**Data for crystals of space group P3m1: elastic constant C13, shear modulus and bulk modulus**

I used SevenNet with SevenNet-0 to calculate the elastic constant C13, shear modulus and bulk modulus of 10 crystals of space group P3m1. The table collects the results.

\begin{tabular}{lrrr}
\hline
crystal & C13 (GPa) & shear modulus (GPa) & bulk modulus (GPa) \\
\hline
Fe8ReW3 & 177.96 & 79.60 & 259 \\
TaVC & 138.97 & 78.04 & 200 \\
Co3NiPt & 118.25 & 29.28 & 180 \\
Zn5CuO6 & 97.34 & 33.00 & 131 \\
SiC & 94.92 & 121.66 & 206 \\
InNi2AgBi & 67.17 & 19.38 & 87 \\
MgZn2SeS2 & 37.73 & 24.19 & 60 \\
Zn4TeSe3 & 33.85 & 18.41 & 52 \\
Cd6TeSe5 & 31.20 & 11.44 & 42 \\
AlGa3In2As6 & 30.33 & 20.64 & 50 \\
\hline
\end{tabular}

In this table the highest elastic constant C13 belongs to Fe8ReW3, with 177.96 GPa, and the lowest elastic constant C13 to AlGa3In2As6, with 30.33 GPa. The bulk modulus tends to grow with the elastic constant C13, with some exceptions. I note Co3NiPt and SiC as one departure from the rule. The elastic constant C13 of Co3NiPt (118.25 GPa) is higher than that of SiC (94.92 GPa), and still its bulk modulus, 180 GPa, is lower than 206 GPa. The 3 crystals that contain selenium have a mean elastic constant C13 of 34.26 GPa, the others one of 103.56 GPa.